### Calculated mean nearest-neighbour distance and density of states near the Fermi level of films with (10-10) faces

Listed below are 10 films with (10-10) faces with their mean nearest-neighbour distance and density of states near the Fermi level, calculated in Quantum ESPRESSO at the PBE level.

<table>
<tr><th>crystal</th><th>crystal structure</th><th>film</th><th>mean nearest-neighbour distance (Å)</th><th>DOS within 0.2 eV of the Fermi level (states/eV per atom)</th></tr>
<tr><td>ZrHf(10-10)</td><td>R-3m</td><td>6.4 Å</td><td>3.005</td><td>1.3</td></tr>
<tr><td>Ti(10-10)</td><td>hcp</td><td>12.7 Å</td><td>2.848</td><td>1.6</td></tr>
<tr><td>RhBi(10-10)</td><td>NiAs type</td><td>7.2 Å</td><td>2.719</td><td>0.5</td></tr>
<tr><td>Zr2WN3(10-10)</td><td>–</td><td>8 Å, W at the surface</td><td>2.186</td><td>0.6</td></tr>
<tr><td>TaNb3C2(10-10)</td><td>–</td><td>11 Å, Ta at the surface</td><td>2.159</td><td>0.8</td></tr>
<tr><td>ZrHfC2(10-10)</td><td>R-3m</td><td>5.7 Å</td><td>2.141</td><td>0.7</td></tr>
<tr><td>MoN(10-10)</td><td>P6_3/mmc</td><td>9.9 Å</td><td>2.128</td><td>0.5</td></tr>
<tr><td>TaNbN2(10-10)</td><td>P-3m1</td><td>10.1 Å</td><td>2.105</td><td>0.4</td></tr>
<tr><td>ZrTa2C3(10-10)</td><td>P-3m1</td><td>8.4 Å</td><td>2.094</td><td>0.3</td></tr>
<tr><td>HfTi2N3(10-10)</td><td>P-3m1</td><td>10.7 Å</td><td>2.060</td><td>0.5</td></tr>
</table>

Of all entries, Ti(10-10) has the highest density of states near the Fermi level (1.6 states/eV per atom) and ZrTa2C3(10-10) the lowest density of states near the Fermi level (0.3 states/eV per atom). In most cases, a larger mean nearest-neighbour distance goes with a higher density of states near the Fermi level. The tendency does not hold for RhBi(10-10) compared with ZrHfC2(10-10). Although the mean nearest-neighbour distance of RhBi(10-10) is larger, at 2.719 Å against 2.141 Å, its density of states near the Fermi level of 0.5 states/eV per atom is lower than the 0.7 states/eV per atom of ZrHfC2(10-10). Likewise, TaNbN2(10-10) has a larger mean nearest-neighbour distance than HfTi2N3(10-10) (2.105 Å against 2.060 Å) and still shows a lower density of states near the Fermi level (0.4 states/eV per atom against 0.5 states/eV per atom). A mean density of states near the Fermi level of 0.5 states/eV per atom is found for the 4 crystals that contain nitrogen, compared with 0.9 states/eV per atom for the rest.